**Minimum direct gap and effective hole mass of crystals of four elements**

Calculations with r2SCAN in VASP 6.6.1 gave minimum direct gap and effective hole mass for 13 crystals of four elements. The results are listed below. The mean atomic mass follows directly from the formula. It was not calculated.

| crystal | structure | minimum direct gap (eV) | hole mass (mₑ) | mean atomic mass (u) |
|---|---|---|---|---|
| K3NaTe2O6 | P-3 | 4.22 | 2.09 | 40.96 |
| BaSrTi2O6 | Fm-3m | 2.22 | 1.17 | 41.67 |
| MgSc4ZnO8 | F-43m | 4.18 | 1.13 | 28.39 |
| ZnSiPbSe4 | I-4 | 1.69 | 0.76 | 88.08 |
| YAgTeS | Pmm2 | 0.89 | 0.65 | 89.11 |
| Al2CuPSe2 | I-4m2 | 1.35 | 0.55 | 51.07 |
| MgCd5SeS5 | P31m | 1.83 | 0.47 | 68.80 |
| Cs2CuBiBr6 | Fm-3m | 1.71 | 0.44 | 101.78 |
| MgPbSeS | P-6m2 | 1.45 | 0.34 | 85.63 |
| SrCaZn4P4 | C2/m | 1.35 | 0.24 | 51.31 |
| Cd2HgSeS2 | Imm2 | 0.66 | 0.21 | 94.75 |
| ScAg2AsS4 | P2/m | 0.91 | 0.21 | 57.98 |
| Sn2PbTe2Se | P3m1 | 0.36 | 0.08 | 129.80 |

The minimum direct gap is largest for K3NaTe2O6 (4.22 eV) and smallest for Sn2PbTe2Se (0.36 eV). A larger effective hole mass mostly goes with a larger minimum direct gap. YAgTeS and MgPbSeS break the trend. The effective hole mass is larger for YAgTeS (0.65 mₑ) than for MgPbSeS (0.34 mₑ). The minimum direct gap is smaller for YAgTeS (0.89 eV) than for MgPbSeS (1.45 eV).